The table below lists the longitudinal speed of sound, estimated Vickers hardness, electronic permittivity and transverse speed of sound of 10 crystals that contain phosphorus, all calculated with r2SCAN in the unnamed plane-wave code.

| crystal | longitudinal speed of sound (km/s) | estimated Vickers hardness (GPa) | electronic relative permittivity | transverse speed of sound (km/s) |
|---|---|---|---|---|
| AlP (zinc blende) | 8.249 | 8 | 7.3 | 4.69 |
| Al5AsP4 (I-4) | 7.650 | 8 | 7.5 | 4.36 |
| Al4AsP3 (Amm2) | 7.518 | 8 | 7.5 | 4.29 |
| Al3AsP2 (P3m1) | 7.308 | 7 | 7.6 | 4.18 |
| Al5InP6 (Pmm2) | 7.306 | 7 | 7.7 | 4.13 |
| Al2AsP (P-4m2) | 6.940 | 7 | 7.8 | 3.97 |
| Al3As2P (I-4m2) | 6.611 | 7 | 7.9 | 3.79 |
| AlGa2AsP2 (P3m1) | 6.218 | 8 | 9.1 | 3.64 |
| Al2Ga4As3P3 (P1) | 5.965 | 8 | 9.4 | 3.49 |
| Ga2AsP (Pmn2_1) | 5.601 | 8 | 10.4 | 3.31 |

- Of all the crystals in the table, Ga2AsP has the highest electronic permittivity at 10.4, while AlP has the lowest electronic permittivity at 7.3.
- If you sort the crystals by transverse speed of sound, the electronic permittivity generally falls as you go, if not at every single step.
- Taking the 3 crystals that contain gallium on their own, their electronic permittivity averages 9.6. For the remaining crystals the mean is 7.6.